**Crystals of four elements: effective hole mass and effective electron mass**

Listed: effective hole mass and effective electron mass of 6 crystals of four elements. All values were calculated with PBEsol+D3 in GPAW 26.7.0. The calculations used structures previously relaxed with PBE+D3(BJ). Calculations of this kind do not show whether all of these crystals can be made. Some of them exist only on paper.

| crystal | structure | hole mass (mₑ) | electron mass (mₑ) |
|---|---|---|---|
| NaAuICl | Pmm2 | 1.2 | 0.213 |
| Al4Te2SeS | P3m1 | 0.4 | 0.425 |
| GaIn3Se3S | P3m1 | 0.1 | 0.079 |
| Ga4Te2SeS | P3m1 | 0.3 | 0.137 |
| BiSbTeSe2 | R3m | 0.1 | 0.124 |
| BiSbTe2S | R3m | 0.2 | 0.249 |

Crystals with a larger effective electron mass mostly have a larger effective hole mass as well. Against the tendency, the effective hole mass of Al4Te2SeS is smaller than that of NaAuICl (0.4 mₑ against 1.2 mₑ), although Al4Te2SeS has the larger effective electron mass (0.425 mₑ against 0.213 mₑ).